This table holds calculated density and volume per atom for 9 crystals that contain niobium. The calculations used PBE and were run in Quantum ESPRESSO 7.5.

```json
[
  {"crystal": "Ta2NbCN2 (P-6m2)", "density (g/cm³)": 12.3, "volume per atom (Å³)": 11.1},
  {"crystal": "Hf2TiNbN4 (P2/m)", "density (g/cm³)": 10.4, "volume per atom (Å³)": 11.0},
  {"crystal": "TiNbAlC (P6_3mc)", "density (g/cm³)": 5.2, "volume per atom (Å³)": 14.3},
  {"crystal": "TiNb3Co8 (P-4m2)", "density (g/cm³)": 8.8, "volume per atom (Å³)": 12.6},
  {"crystal": "HfTi4Nb5Si6 (Amm2)", "density (g/cm³)": 6.5, "volume per atom (Å³)": 15.9},
  {"crystal": "TaNb5N6 (R32)", "density (g/cm³)": 9.2, "volume per atom (Å³)": 10.9},
  {"crystal": "ZrNb2V3N6 (P3m1)", "density (g/cm³)": 7.2, "volume per atom (Å³)": 9.9},
  {"crystal": "Li4NbBi2SbO12 (Imm2)", "density (g/cm³)": 4.6, "volume per atom (Å³)": 15.5},
  {"crystal": "CsNbO3 (cubic perovskite)", "density (g/cm³)": 6.4, "volume per atom (Å³)": 14.2}
]
```

The volume per atom is largest for HfTi4Nb5Si6 (15.9 Å³) and smallest for ZrNb2V3N6 (9.9 Å³). Where the density is higher, the volume per atom is mostly smaller. An exception to this is Ta2NbCN2. Its density (12.3 g/cm³) is higher than that of ZrNb2V3N6 (7.2 g/cm³), yet its volume per atom (11.1 Å³) is larger than the 9.9 Å³ of ZrNb2V3N6. Although Ta2NbCN2 has the larger volume per atom, it is denser than ZrNb2V3N6. The reason is the mean atomic mass: 82.5 u for Ta2NbCN2 against 42.8 u for ZrNb2V3N6. Density is that mass divided by the volume per atom. Averaged over the 4 crystals that contain nitrogen, the volume per atom is 10.7 Å³. For the rest it is 14.5 Å³.